### Table of surface energy and mean nearest-neighbour distance for films that contain gallium

The table below lists the calculated surface energy and mean nearest-neighbour distance of 10 films that contain gallium, obtained with SevenNet-0+D3(BJ) in SevenNet 0.13.0.

```
crystal,crystal structure,film,surface energy (J/m²),mean nearest-neighbour distance (Å)
AlGa2N3(11-20),P3m1,9.5 Å,2.214,1.88
GaInO3(0001),R-3,18.8 Å,1.327,2.00
GaAlN2(110),P4/mmm,8.3 Å,1.283,2.03
Al2GaAsP2(010),Imm2,5.9 Å,1.003,2.35
ZnGaTlO4(11-20),R3m,6.8 Å,0.992,1.97
Al4GaSb2P3(11-20),R3m,8.1 Å,0.736,2.42
Al2GaSb3(010),Imm2,13.0 Å,0.691,2.65
AlGa4As5(11-20),R3m,4.0 Å,0.670,2.44
AlGa2Sb3(11-20),P3m1,8.6 Å,0.604,2.64
GaSb(110),zinc blende,6.4 Å,0.581,2.63
```

The mean nearest-neighbour distance ranges from 1.88 Å for AlGa2N3(11-20) up to 2.65 Å for Al2GaSb3(010). Next, set surface energy against mean nearest-neighbour distance. On the whole, the crystals with a higher surface energy are those with a smaller mean nearest-neighbour distance. GaAlN2(110) runs against this trend. Its surface energy is higher than that of ZnGaTlO4(11-20) (1.283 J/m² against 0.992 J/m²), yet its mean nearest-neighbour distance is larger (2.03 Å against 1.97 Å). Turning to Al2GaSb3(010) and GaSb(110), we meet another exception. The surface energy is higher for Al2GaSb3(010) (0.691 J/m²) than for GaSb(110) (0.581 J/m²), yet the mean nearest-neighbour distance of Al2GaSb3(010) is larger, at 2.65 Å compared with 2.63 Å for GaSb(110).